For 11 crystals of four elements I ran G0W0@PBEsol calculations in VASP 6.6.1. The table shows the resulting band gaps. Before these calculations, the geometries had already been relaxed with PBEsol. The mean atomic mass isn't a calculated result. It follows directly from the formula.

\begin{tabular}{lrrr}
\hline
crystal & structure & band gap (eV) & mean atomic mass (u) \\
\hline
Na2CaOF2 & P4/mmm & 4.664 & 23.34 \\
Al3Ga2InN6 & Cm & 3.663 & 34.94 \\
CaHfAl2O6 & Imm2 & 6.332 & 36.85 \\
MgZn2CdO4 & P3m1 & 1.262 & 41.43 \\
SrLi2SnS4 & I-42m & 3.880 & 43.56 \\
BaCaZr2O6 & P4/mmm & 4.827 & 45.59 \\
ZrHf2SnO8 & I-42m & 5.262 & 57.91 \\
GaIn2AsP2 & Imm2 & 1.162 & 72.71 \\
AlGa2InSb4 & Pm & 0.784 & 96.04 \\
Tl2Ge2I3Br3 & Cm & 0.859 & 117.44 \\
Tl3AsSe2S & Cm & 0.774 & 125.44 \\
\hline
\end{tabular}

I see a tendency for a higher mean atomic mass to come with a smaller band gap, with a few entries that don't follow it. It doesn't hold for every pair. For ZrHf2SnO8 I get a mean atomic mass of 57.91 u and a band gap of 5.262 eV, for Al3Ga2InN6 a mean atomic mass of 34.94 u and a band gap of 3.663 eV, so ZrHf2SnO8 has the higher mean atomic mass but its band gap is larger.

I also see this with CaHfAl2O6 compared to Na2CaOF2. The mean atomic mass of CaHfAl2O6 is higher, 36.85 u against 23.34 u, while its band gap is larger, 6.332 eV against 4.664 eV. Of all the entries, CaHfAl2O6 comes out with the largest band gap (6.332 eV), while the smallest band gap belongs to Tl3AsSe2S (0.774 eV). Taking only the 3 crystals that contain calcium, the average band gap is 5.274 eV. The remaining crystals average 2.206 eV.